Point defects in crystals that contain hafnium and their gap between filled and empty levels and distance to the site's neighbours

For 7 point defects in crystals that contain hafnium we ran PBEsol calculations in VASP. The table shows the resulting gap between filled and empty levels and distance to the site's neighbours.

```
crystal    crystal structure                      defect  gap between filled and empty levels (eV)  mean distance to neighbours (Å)
Hf2FeNiO6                 R3                      25% Ga                                      0.00                           2.0320
Hf3TiO8                I-42m  Ta-doped, cell of 24 atoms                                      0.00                           1.9379
HfTi3O8                 P2/m   V-doped, cell of 24 atoms                                      0.08                           1.9440
HfTiNi2O6                 R3  Au-doped, cell of 40 atoms                                      0.33                           2.2458
ZrHfSi2O8              I-4m2  Bi-doped, cell of 36 atoms                                      0.48                           2.0540
HfZn2SnO6                 R3  Cd-doped, cell of 40 atoms                                      2.51                           2.1567
Zr3HfO8                I-42m  Ti-doped, cell of 24 atoms                                      3.35                           1.8802
```

Knowing the distance to the site's neighbours of one of these crystals tells you little about its gap between filled and empty levels. The 3 crystals that contain titanium have a mean gap between filled and empty levels of 0.14 eV. For the others the mean is 1.58 eV.